Here we list volume per atom and density for 17 crystals of space group Amm2. The calculations used PBEsol and were run in Quantum ESPRESSO. Unlike the other values, the mean atomic mass does not come from the calculations. It is fixed by the formula.

```
crystal     volume per atom (Å³)  density (g/cm³)  mean atomic mass (u)
NiCuBC                     8.318            7.239                 36.27
Ta4NbN5                   10.631           13.851                 88.67
TaNb2N3                   10.639           10.634                 68.13
SrCaRu2O6                 11.337            6.237                 42.58
BaSrRu2O6                 12.449            6.977                 52.31
NiIrSi                    12.578           12.277                 93.00
Ga4PN3                    13.392            5.454                 43.99
NbAlCo                    13.664            7.244                 59.61
Li2NbSbO6                 14.213            3.792                 32.45
CaZn2CdO4                 14.704            4.902                 43.41
SrCa3Zn2N4                16.414            3.992                 39.46
AgAu2Sn                   18.320           14.061                155.13
NaNbS3                    22.061            3.192                 42.42
KNbS3                     22.923            3.306                 45.64
SrHf2PbS6                 23.078            6.074                 84.42
Al2In2AsP3                23.336            4.016                 56.43
RbNbS3                    23.553            3.871                 54.91
```

AgAu2Sn has the highest density in the table, 14.061 g/cm³. NaNbS3 has the lowest density, 3.192 g/cm³. The table shows a trend. Where the density is higher, the mean atomic mass is mostly higher. NiCuBC is an exception. Its density is higher than that of RbNbS3 (7.239 g/cm³ against 3.871 g/cm³). Yet its mean atomic mass is lower: 36.27 u against 54.91 u. Although its atoms weigh more, RbNbS3 is less dense than NiCuBC. Its volume per atom is larger, 23.553 Å³ against 8.318 Å³. Density depends only on mass and volume per atom, so this is the reason. Mean density: 4.111 g/cm³ for the 4 crystals that contain sulfur, 7.744 g/cm³ for the others. A similar density does not mean a similar mean atomic mass. Ta4NbN5 and AgAu2Sn have 13.851 g/cm³ and 14.061 g/cm³, but 88.67 u and 155.13 u. Series with one element going down a group: NaNbS3 3.192 g/cm³, KNbS3 3.306 g/cm³, RbNbS3 3.871 g/cm³. Each step gives a higher value of density.